Calculations with LDA (VWN) in FLEUR MaX-R8.1 yield the effective electron mass and minimum direct gap of 8 crystals that contain lanthanum, which the table collects. The structures entering these calculations are those obtained earlier by relaxation with PBEsol.

| crystal | structure | electron mass (mₑ) | minimum direct gap (eV) |
|---|---|---|---|
| LaTaO4 | P-4m2 | 0.81 | 2.5 |
| CsLaS2 | R-3m | 0.56 | 2.4 |
| LaScO3 | P3m1 | 1.03 | 3.7 |
| La4Y2O9 | C2/m | 1.25 | 3.9 |
| LaLuO3 | P3m1 | 1.12 | 4.3 |
| LaAlGa2O6 | R3 | 0.33 | 3.2 |
| LaCuSeO | P4/nmm | 0.57 | 1.4 |
| LaNiSb | half-Heusler | 0.52 | 0.8 |

In most cases, where the minimum direct gap is larger, the effective electron mass is larger too. LaAlGa2O6 and LaCuSeO go against this tendency: LaAlGa2O6 has the larger minimum direct gap of the two (3.2 eV against 1.4 eV), yet its effective electron mass, 0.33 mₑ, is smaller than that of LaCuSeO, 0.57 mₑ. No crystal here exceeds La4Y2O9 in effective electron mass, and none falls below LaAlGa2O6.